The maximum shift of a host atom and defect formation energy of hydrogen interstitials

The following table gathers 10 hydrogen interstitials. For each of them, the maximum shift of a host atom and defect formation energy were obtained by calculation with PBEsol in the unnamed code.

```
crystal   crystal structure                            defect  max. shift of a host atom (Å)  defect formation energy (eV)
NbO                   Pm-3m  H interstitial, cell of 25 atoms                           0.00                          -0.5
EuO               rock salt  H interstitial, cell of 33 atoms                           0.18                           0.3
FeS2                   Pnnm  H interstitial, cell of 49 atoms                           0.09                           1.8
TaNb3PN3                 Pm  H interstitial, cell of 33 atoms                           0.05                           0.2
Ti3NbO8                Cmmm  H interstitial, cell of 25 atoms                           0.25                           0.5
Sb4Te5Se                 Cm  H interstitial, cell of 31 atoms                           0.25                           0.8
W                       bcc  H interstitial, cell of 33 atoms                           0.06                           0.8
TiNbB2                 Amm2  H interstitial, cell of 29 atoms                           0.04                          -0.4
CsRb3H4               Pm-3m  H interstitial, cell of 33 atoms                           0.43                           1.0
GaInN2                 P3m1  H interstitial, cell of 37 atoms                           0.59                           1.0
```

As a broad tendency, the crystals with the larger maximum shift of a host atom are also those with the higher defect formation energy, but the tendency admits exceptions. The tendency does not hold for the H interstitial in Ti3NbO8 and the H interstitial in FeS2. Here the crystal with the larger maximum shift of a host atom, the H interstitial in Ti3NbO8 (0.25 Å against 0.09 Å), has the lower defect formation energy: 0.5 eV against 1.8 eV.

The highest defect formation energy in the table belongs to the H interstitial in FeS2 (1.8 eV), the lowest to the H interstitial in NbO (-0.5 eV). Taking the 4 crystals that contain niobium on their own, we find a mean defect formation energy of -0.1 eV. For the remaining crystals the mean is 1.0 eV.

All defects considered here are neutral. Their energies refer to exchange of atoms with the pure elements.